### Densities across crystals that contain beryllium

The numbers below are calculated, not measured: densities for 11 crystals that contain beryllium, obtained with PBE in VASP 6.6.1. Only the mean atomic mass is not a result of the calculations, since it is just the formula weight divided by the number of atoms.

```
crystal     structure  density (g/cm³)  mean atomic mass (u)
Be3H       Cu3Au type             1.58                   7.0
LiBe        CsCl type             1.19                   8.0
NaBe4           P-3m1             1.86                  11.8
BeP3       Cu3Au type             3.21                  25.5
Zr2BeS4            Pm             3.99                  45.7
Be3TeSe2         Cmmm             5.13                  52.1
Be2CdSe         P-6m2             4.60                  52.4
Y4Be            Im-3m             4.10                  72.9
Be2Bi     cubic Laves             7.58                  75.7
BeCd3Te4        P-43m             5.50                 107.1
BeTe5           P-3m1             4.48                 107.8
```

Of all the entries, LiBe has the lowest density (1.19 g/cm³), while Be2Bi has the highest (7.58 g/cm³). Mean atomic mass and density broadly move in the same direction in this set: a higher mean atomic mass tends to come with a higher density. Compare Y4Be with Be3TeSe2. Although Y4Be has the higher mean atomic mass, 72.9 u against 52.1 u, its density of 4.10 g/cm³ is lower than that of Be3TeSe2, 5.13 g/cm³. Why is Y4Be less dense than Be3TeSe2 when its atoms are heavier? Each atom takes up more space, 29.5 Å³ against 16.9 Å³, and that more than makes up for the extra mass. Another exception: BeTe5 has a higher mean atomic mass than Be2Bi (107.8 u against 75.7 u), but its density is lower, 4.48 g/cm³ compared with 7.58 g/cm³. The lower density of BeTe5 comes entirely from the room its atoms occupy. The volume per atom is 40.0 Å³, compared with 16.6 Å³ for Be2Bi, which outweighs the heavier atoms of BeTe5.